## Crystals of space group F-43m that contain chlorine: density, band gap and volume per atom

What follows are the calculated density, band gap and volume per atom of 6 crystals of space group F-43m that contain chlorine. The method was PBEsol, and the program was VASP.

| crystal | density (g/cm³) | band gap (eV) | volume per atom (Å³) |
|---|---|---|---|
| CsRbScTlCl6 | 3.48 | 3.23 | 32.449 |
| RbKNaInCl6 | 2.83 | 3.14 | 27.874 |
| CsRbTiCl6 | 3.14 | 2.18 | 28.140 |
| RbKTiCl6 | 2.72 | 2.08 | 26.166 |
| CsKInAgCl6 | 3.67 | 0.77 | 27.512 |
| CsRbAgAuCl6 | 4.72 | 0.00 | 25.893 |

As a rule, the volume per atom is larger where the band gap is larger. RbKNaInCl6 and CsRbTiCl6 break the pattern. The band gap of RbKNaInCl6, 3.14 eV, is larger than the 2.18 eV of CsRbTiCl6. Even so, its volume per atom is smaller: 27.874 Å³ against 28.140 Å³. CsRbScTlCl6 has the largest volume per atom in the table. The smallest belongs to CsRbAgAuCl6.